Band gap and ionisation energy of films that contain selenium

The table below lists band gap and ionisation energy for 11 films that contain selenium, calculated with r2SCAN in the unnamed plane-wave code. All calculations use structures relaxed previously with PBE.

```
crystal               crystal structure    film  band gap (eV)  ionisation energy (eV)
Li3PSe2S2(100)                  P-42_1m   9.2 Å            2.4                    6.23
CdPbSeS(11-20)                      R3m   8.5 Å            2.0                    5.50
Cd4SeS3(11-20)                     P3m1  10.6 Å            2.0                    6.20
Cd2HgTe2Se(010)                    Imm2   4.6 Å            1.8                    5.55
Mg2Zn3SnSe3S3(10-10)               P31m   6.0 Å            1.6                    5.10
CdHgTeSe(11-20)                    P3m1   9.1 Å            1.4                    5.63
Pb3Se2S(001)                       Immm  13.0 Å            1.2                    4.89
GaInSe3(11-20)                      R3c  10.2 Å            0.9                    6.17
Sc2GeTe3Se(100)                    Imm2  11.6 Å            0.8                    4.91
Pb4SeS3(11-20)                     R-3m  10.7 Å            0.4                    4.58
Nb2Se3(010)                      P2_1/m   3.4 Å            0.2                    4.82
```

Ionisation energy tends to follow band gap: the entries with a larger band gap mostly show a higher ionisation energy. CdPbSeS(11-20) and GaInSe3(11-20) do not fit the tendency. The band gap of CdPbSeS(11-20) is larger (2.0 eV against 0.9 eV), while its ionisation energy is lower (5.50 eV against 6.17 eV). The ionisation energy of Li3PSe2S2(100) is the highest in the set (6.23 eV), and that of Pb4SeS3(11-20) is the lowest (4.58 eV). 3 of the crystals contain lead. Their mean ionisation energy is 4.99 eV, compared with 5.58 eV for the rest.